The table below lists the Young's modulus, mean nearest-neighbour distance and Drude plasma energy of 9 crystals of the Cu3Au type, all of which were calculated with PBEsol in VASP 6.6.1.

```
crystal  Young's modulus (GPa)  mean nearest-neighbour distance (Å)  Drude plasma energy (eV)
Fe3Si                      175                                 2.49                       3.6
AlCo3                      138                                 2.49                       4.4
Cu3Rh                      138                                 2.57                       4.9
Ir3Si                      392                                 2.68                       5.1
Ni3Tc                      240                                 2.52                       5.3
Co3Pd                      279                                 2.54                       6.7
NiRu3                      424                                 2.62                       7.6
NiTc3                      379                                 2.64                       7.7
LiCu3                      116                                 2.53                       7.7
```

Looking across the table, the mean nearest-neighbour distance and the Young's modulus mostly move together, so that a larger mean nearest-neighbour distance usually comes with a higher Young's modulus. Against this trend, Cu3Rh combines a larger mean nearest-neighbour distance than Ni3Tc (2.57 Å versus 2.52 Å) with a Young's modulus that is lower (138 GPa versus 240 GPa).